Sheets that contain gallium: band gap, in-plane Young's modulus and mean nearest-neighbour distance

The following table gives the calculated band gap, in-plane Young's modulus and mean nearest-neighbour distance for each of 7 sheets that contain gallium. All values were obtained with PBEsol in VASP 6.6.1.

| crystal | band gap (eV) | in-plane Young's modulus (N/m) | mean nearest-neighbour distance (Å) |
|---|---|---|---|
| GaCuTeSe | 0.0 | 30.08 | 2.42 |
| GaAuTeSe | 0.0 | 13.48 | 2.52 |
| Ga6Te3Se2S | 1.1 | 64.65 | 2.48 |
| Ga3P2N | 1.2 | 75.81 | 1.97 |
| AlGa2In3Se3S3 | 2.0 | 62.85 | 2.48 |
| GaN | 2.4 | 112.86 | 1.84 |
| GaCl3 | 4.0 | 30.27 | 2.37 |

A general tendency may be observed here: the higher the in-plane Young's modulus, the smaller, as a rule, the mean nearest-neighbour distance. One exception is Ga6Te3Se2S. Its in-plane Young's modulus of 64.65 N/m exceeds the 30.27 N/m of GaCl3, while its mean nearest-neighbour distance, at 2.48 Å, is larger than that of GaCl3, at 2.37 Å.